**Results for crystals that contain manganese: density, formation energy, net spin moment per atom and mean nearest-neighbour distance**

Each of the 11 crystals that contain manganese in the table has been treated with LDA in GPAW, and the density, formation energy, net spin moment per atom and mean nearest-neighbour distance given there are the results of these calculations.

| crystal | structure | density (g/cm³) | formation energy (eV/atom) | net moment per atom (μB) | mean nearest-neighbour distance (Å) |
|---|---|---|---|---|---|
| Mn2Co4GeSb | R-3m | 9.5 | -0.092 | 1.32 | 2.415 |
| MnW3 | R-3m | 17.6 | 0.129 | 0.27 | 2.641 |
| RbMnF3 | cubic perovskite | 4.6 | -2.585 | 0.00 | 2.241 |
| Mn2Co4SnSb | R-3m | 9.7 | -0.039 | 1.35 | 2.518 |
| MnCoRhGe | F-43m | 9.8 | -0.209 | 1.24 | 2.512 |
| Mn6GaInC2 | Fm-3m | 8.3 | -0.055 | 0.74 | 2.044 |
| Mn4Hg3Pd | Im-3m | 12.5 | 0.375 | 0.00 | 2.712 |
| TaMnAlPt | F-43m | 13.6 | -0.401 | 0.06 | 2.629 |
| YMnO3 | P6_3/mmc | 5.4 | -2.875 | 0.77 | 1.953 |
| Mn2P2O7 | C2/m | 3.9 | -2.087 | 0.91 | 1.637 |
| Mn3InC | Pm-3m | 8.7 | 0.001 | 0.78 | 2.068 |

No crystal in the table exceeds MnW3 in density (17.6 g/cm³), and none falls below Mn2P2O7 (3.9 g/cm³). Where the density is higher, the mean nearest-neighbour distance is usually larger too. A comparison of Mn6GaInC2 with RbMnF3 runs the other way. With 8.3 g/cm³ against 4.6 g/cm³, the density of Mn6GaInC2 is higher, while its mean nearest-neighbour distance, 2.044 Å against 2.241 Å, is smaller.